Here are effective hole mass, density, bulk modulus and effective electron mass for 7 crystals of space group P-4m2. All values come from PBEsol calculations run in Quantum ESPRESSO.

```
crystal      hole mass (mₑ)  density (g/cm³)  bulk modulus (GPa)  electron mass (mₑ)
Al4AsP3                 0.3              2.7               83.12               0.302
Mg2TeS                  0.6              3.1               45.17               0.245
TiSiC2                  1.2              3.6              189.80               0.499
Al3GaSb2As2             0.2              4.4               62.10               0.076
Cd3HgS4                 0.2              5.5               61.08               0.068
YInN2                   1.0              5.8              123.09               0.214
ZnCdTe2                 0.2              5.8               46.36               0.069
```

There is a general tendency for a larger effective electron mass to come with a lower density. Not every pair follows it. For YInN2 the effective electron mass is 0.214 mₑ and for Cd3HgS4 it is 0.068 mₑ, but the density of YInN2 (5.8 g/cm³) is higher than that of Cd3HgS4 (5.5 g/cm³).